Calculations with PBEsol in Quantum ESPRESSO provide the formation energies of the 11 crystals of space group Cm that contain germanium gathered in the table below. Unlike the other columns, the mean atomic mass requires no calculation of this kind, since it is fixed by the formula alone.

<table>
<tr><th>crystal</th><th>mean atomic mass (u)</th><th>formation energy (eV/atom)</th></tr>
<tr><td>Ti5GeSnC5</td><td>41</td><td>-0.22</td></tr>
<tr><td>Si3Ge4C</td><td>48</td><td>0.26</td></tr>
<tr><td>Ni8Si5Ge3</td><td>52</td><td>-0.48</td></tr>
<tr><td>Si3Ge2Sn</td><td>58</td><td>0.08</td></tr>
<tr><td>Ru8Si7Ge</td><td>67</td><td>-0.56</td></tr>
<tr><td>Ge4SnSe5</td><td>80</td><td>-0.27</td></tr>
<tr><td>HfVSiGe</td><td>83</td><td>-0.34</td></tr>
<tr><td>Ca2Ge2Te3Se3</td><td>85</td><td>-0.66</td></tr>
<tr><td>Ge3SnTe2Se2</td><td>94</td><td>-0.21</td></tr>
<tr><td>Ge2Sb2Te3Se2</td><td>103</td><td>-0.11</td></tr>
<tr><td>GeSnTe2</td><td>112</td><td>-0.19</td></tr>
</table>

The highest formation energy in the table belongs to Si3Ge4C and the lowest to Ca2Ge2Te3Se3, the two values being 0.26 eV/atom and -0.66 eV/atom. If one sets the formation energy against the mean atomic mass, no consistent pattern emerges for these crystals.

Whether all of these crystals can be made is not something these calculations can tell, and several of them are known only on paper.